Calculated product of resistivity and mean free path, formation energy and electron–phonon coupling constant of crystals of two elements

For 15 crystals of two elements, the product of resistivity and mean free path, formation energy and electron–phonon coupling constant were calculated in the unnamed plane-wave code at the r2SCAN level and are listed in the table.

\begin{tabular}{lrrrr}
\hline
crystal & structure & resistivity × mean free path (×10⁻¹⁶ Ω m²) & formation energy (eV/atom) & electron–phonon coupling λ \\
\hline
VW & CsCl type & 5.67 & -0.081 & 0.6 \\
Ta2W & P-3m1 & 6.48 & -0.055 & 0.6 \\
Zr3Hf & Cu3Au type & 6.69 & 0.063 & 1.2 \\
Ta3Mo2 & I4/mmm & 6.73 & -0.173 & 0.6 \\
AlCu3 & I4/mmm & 7.30 & -0.197 & 0.3 \\
WMo3 & P4/mmm & 7.39 & -0.006 & 0.4 \\
CuAg3 & Cu3Au type & 8.64 & 0.088 & 0.2 \\
AlRu5 & P-62m & 8.75 & -0.055 & 1.0 \\
V5Ir & Cmmm & 8.89 & -0.355 & 0.3 \\
CoSi2 & fluorite & 9.33 & -0.412 & 0.4 \\
InNi3 & I4/mmm & 9.56 & -0.021 & 0.2 \\
TiAl & Pmma & 12.41 & -0.407 & 0.3 \\
TaBe2 & cubic Laves & 16.52 & -0.217 & 0.3 \\
Ni2W & Cmcm & 16.82 & -0.041 & 0.2 \\
TiOs & CsCl type & 21.96 & -0.813 & 0.1 \\
\hline
\end{tabular}

Crystals with a larger product of resistivity and mean free path mostly have a smaller electron–phonon coupling constant. TiAl goes against this tendency. Its product of resistivity and mean free path is larger than that of CuAg3 (12.41 ×10⁻¹⁶ Ω m² against 8.64 ×10⁻¹⁶ Ω m²), yet its electron–phonon coupling constant is larger (0.3 against 0.2). Of all entries, TiOs reaches the largest product of resistivity and mean free path with 21.96 ×10⁻¹⁶ Ω m², while VW stays at 5.67 ×10⁻¹⁶ Ω m², the smallest value listed.